Crystals that contain magnesium and their calculated mean nearest-neighbour distance and density

The table below gives the mean nearest-neighbour distance and density of 7 crystals that contain magnesium, as calculated with PW91 in GPAW. The mean atomic mass is not a result of the calculations. It follows directly from the chemical formula.

\begin{tabular}{lrrr}
\hline
crystal & mean atomic mass (u) & mean nearest-neighbour distance (Å) & density (g/cm³) \\
\hline
MgHgSe2 (P3m1) & 96 & 2.6326 & 5.5 \\
Mg2Pb (antifluorite) & 85 & 2.9848 & 5.2 \\
MgGa2O4 (spinel) & 33 & 2.0021 & 5.0 \\
Mg2PbP2 (P-4m2) & 64 & 2.7106 & 4.7 \\
Mg3HgSeS3 (P3m1) & 56 & 2.5055 & 3.7 \\
Mg2Sn (antifluorite) & 56 & 2.9427 & 3.5 \\
MgO (rock salt) & 20 & 2.1240 & 3.5 \\
\hline
\end{tabular}

Crystals with a higher density tend, on the whole, to have a higher mean atomic mass as well. An exception is found in MgGa2O4 and Mg3HgSeS3. The density of MgGa2O4 is higher (5.0 g/cm³ against 3.7 g/cm³), but its mean atomic mass, at 33 u, is lower than that of Mg3HgSeS3, at 56 u. The lower density of Mg3HgSeS3 compared with MgGa2O4 follows from its volume per atom. At 24.838 Å³ against 10.860 Å³, this outweighs the heavier atoms of Mg3HgSeS3.